### Results for point defects in crystals that contain gallium: maximum atomic spin moment and maximum shift of a host atom

Here we look at 12 point defects in crystals that contain gallium. For each one the table gives maximum atomic spin moment and maximum shift of a host atom, calculated with PBE using the unnamed code.

| crystal | crystal structure | defect | max. spin moment of an atom (μB) | max. shift of a host atom (Å) |
|---|---|---|---|---|
| Ga4FeAgSe8 | C2 | Fe interstitial, cell of 29 atoms | 3.133 | 0.203 |
| AlGa3O6 | Cm | Ga vacancy (site 2 of 3), cell of 39 atoms | 0.647 | 0.170 |
| Sc2GaN3 | P3m1 | Sc vacancy (site 3 of 4), cell of 35 atoms | 0.549 | 0.192 |
| AlGa2N3 | P6_3mc | Al vacancy, cell of 47 atoms | 0.518 | 0.284 |
| AlGa5N6 | Cm | Ga vacancy (site 4 of 5), cell of 23 atoms | 0.517 | 0.228 |
| Al3GaO6 | Cm | Al vacancy (site 1 of 3), cell of 29 atoms | 0.477 | 0.397 |
| Al2Ga3InN6 | Cm | Ga vacancy (site 3 of 3), cell of 35 atoms | 0.455 | 0.305 |
| Ga3InO6 | R3 | In vacancy, cell of 39 atoms | 0.452 | 0.334 |
| AlGaIn2O6 | P-6m2 | In vacancy, cell of 39 atoms | 0.324 | 0.182 |
| AlGaIn2N4 | I-4 | N interstitial, cell of 33 atoms | 0.226 | 0.765 |
| Al3Ga2InN6 | P3m1 | Al interstitial, cell of 49 atoms | 0.103 | 0.328 |
| Al3Ga2InTe6 | – | Ga vacancy, sheet, cell of 35 atoms | 0.085 | 2.416 |

Compare the columns for maximum shift of a host atom and maximum atomic spin moment. Where the maximum shift of a host atom is larger, the maximum atomic spin moment is mostly smaller. Not every pair fits. Compare the Al vacancy in AlGa2N3 (maximum shift of a host atom 0.284 Å, maximum atomic spin moment 0.518 μB) with the In vacancy in AlGaIn2O6 (maximum shift of a host atom 0.182 Å, maximum atomic spin moment 0.324 μB). The maximum shift of a host atom is larger for the Al vacancy in AlGa2N3, and yet the maximum atomic spin moment is larger. Averaged over the 9 crystals that contain aluminium, the maximum atomic spin moment is 0.372 μB. Averaged over all other crystals, it is 1.378 μB. The largest maximum atomic spin moment in this set belongs to the Fe interstitial in Ga4FeAgSe8, and the smallest maximum atomic spin moment belongs to the Ga vacancy in Al3Ga2InTe6. Their values are 3.133 μB and 0.085 μB.